## Films that contain silicon compared by electron affinity and ionisation energy

We calculated the electron affinity and ionisation energy of 8 films that contain silicon with r2SCAN+D3(BJ) in VASP, and the table summarizes the results. Before these calculations, the structures were relaxed with a different method, r2SCAN.

| crystal | crystal structure | film | electron affinity (eV) | ionisation energy (eV) |
|---|---|---|---|---|
| CaSiGe(11-20) | R3m | 9.7 Å | 3.149 | 3.2 |
| NaAlSi(100) | P4/nmm | 12.3 Å | 3.275 | 3.4 |
| Mg2Si(110) | antifluorite | 6.7 Å | 4.021 | 4.1 |
| SiGe3(010) | Imm2 | 19.6 Å, H-capped | 3.703 | 4.3 |
| Li2SiO3(110) | Cmc2_1 | 4.7 Å | 1.381 | 5.9 |
| SiGeO4(001) | P-42_1m | 11.2 Å | 5.029 | 6.7 |
| Cu2SiO4(101) | I-42m | 3.9 Å | 6.673 | 7.0 |
| SiO2(0001) | P3_221 | 10.9 Å | 4.239 | 8.7 |

Of all the crystals listed, Cu2SiO4(101) has the largest electron affinity, at 6.673 eV. The smallest value belongs to Li2SiO3(110), at 1.381 eV. Crystals with a higher ionisation energy mostly have a larger electron affinity as well, though this is a tendency and not a strict rule. Compare Li2SiO3(110) with NaAlSi(100). Although Li2SiO3(110) has the higher ionisation energy (5.9 eV versus 3.4 eV), its electron affinity of 1.381 eV is smaller than the 3.275 eV of NaAlSi(100).